### Indium-doped crystals that contain arsenic: gap between filled and empty levels and substitution energy

The values in the table are not measured but calculated: gap between filled and empty levels and substitution energy for 18 indium-doped crystals that contain arsenic, obtained with r2SCAN in VASP.

| crystal | crystal structure | defect | gap between filled and empty levels (eV) | substitution energy (eV) |
|---|---|---|---|---|
| KHgAs | P6_3/mmc | In-doped, cell of 24 atoms | 0.0 | 0.21 |
| MgGeAs2 | I-42d | In-doped, cell of 32 atoms | 0.0 | 0.35 |
| BaNi2As2O8 | R-3 | In-doped, cell of 52 atoms | 0.0 | 0.80 |
| CdSiAs2 | I-42d | In-doped, cell of 32 atoms | 0.0 | 0.83 |
| AlGaAsP | P3m1 | In-doped, cell of 32 atoms | 1.4 | 0.49 |
| Al5B2As5P2 | R3m | In-doped, cell of 42 atoms | 0.4 | 0.96 |
| GaAs | zinc blende | In-doped, cell of 54 atoms | 0.9 | 0.32 |
| MgSnAsP | I2_12_12_1 | In-doped, cell of 40 atoms | 0.0 | 1.60 |
| Ga5As4P | Cm | In-doped, cell of 30 atoms | 1.1 | 0.33 |
| CdAs2 | I4_122 | In-doped, cell of 24 atoms | 0.0 | 0.36 |
| Ga6As5P | P3m1 | In-doped, cell of 36 atoms | 1.1 | 0.15 |
| CdGeAs2 | I-42d | In-doped, cell of 32 atoms | 0.0 | 0.12 |
| AlGa2As3 | P6_3mc | In-doped, cell of 36 atoms | 1.1 | 0.25 |
| Ba2ZnAsN | P2_1/m | In-doped, cell of 40 atoms | 0.0 | 0.92 |
| Al2AsP | R3m | In-doped, cell of 28 atoms | 1.8 | 0.63 |
| BeCdGe2As4 | I-4 | In-doped, cell of 40 atoms | 0.0 | 0.30 |
| Ga6Sb2AsP3 | C2 | In-doped, cell of 36 atoms | 0.7 | 0.34 |
| Al3Ga4As5P2 | R3m | In-doped, cell of 42 atoms | 1.2 | 0.37 |

Looking down the substitution energy column, the largest value belongs to In-doped MgSnAsP (1.60 eV) and the smallest to In-doped CdGeAs2 (0.12 eV). The gap between filled and empty levels does not follow the substitution energy in any clear way for these crystals. All defects here are neutral. Their energies refer to atoms exchanged with the pure elements.